Computed values of work function and density of states near the Fermi level for films with (100) faces

I used VASP with PBE to calculate the work function and density of states near the Fermi level of 9 films with (100) faces. The table collects the results.

| crystal | crystal structure | film | work function (eV) | DOS within 0.2 eV of the Fermi level (states/eV per atom) |
|---|---|---|---|---|
| Ta6SiC5(100) | C2/m | 14.6 Å | 3.973 | 0.41 |
| Ni3Cu(100) | I4/mmm | 7.1 Å | 4.810 | 1.47 |
| Zr2Al3Ag3(100) | – | 8 Å, Ag at the surface | 3.961 | 0.74 |
| La2BiO2(100) | I4/mmm | 8.2 Å | 2.812 | 0.31 |
| WMoN2(100) | Pnnm | 9.9 Å | 4.418 | 0.46 |
| GaNi2Bi(100) | Pmn2_1 | 8.1 Å | 4.336 | 0.68 |
| YAlGe(100) | Cmcm | 4.1 Å | 3.555 | 0.43 |
| Ni4ReMo(100) | C2/m | 3.8 Å | 5.120 | 2.19 |
| Ge2Sn3(100) | P4/mbm | 8.0 Å | 4.130 | 0.43 |

Crystals with a higher density of states near the Fermi level mostly have a larger work function as well. The tendency does not hold for Zr2Al3Ag3(100) and WMoN2(100). The density of states near the Fermi level of Zr2Al3Ag3(100) is higher (0.74 states/eV per atom against 0.46 states/eV per atom), but its work function (3.961 eV) is smaller than that of WMoN2(100) (4.418 eV). In this table the largest work function belongs to Ni4ReMo(100), with 5.120 eV, and the smallest work function to La2BiO2(100), with 2.812 eV. I split the table into the 3 crystals that contain nickel and the others. The mean work function is 4.755 eV for the first group and 3.808 eV for the second.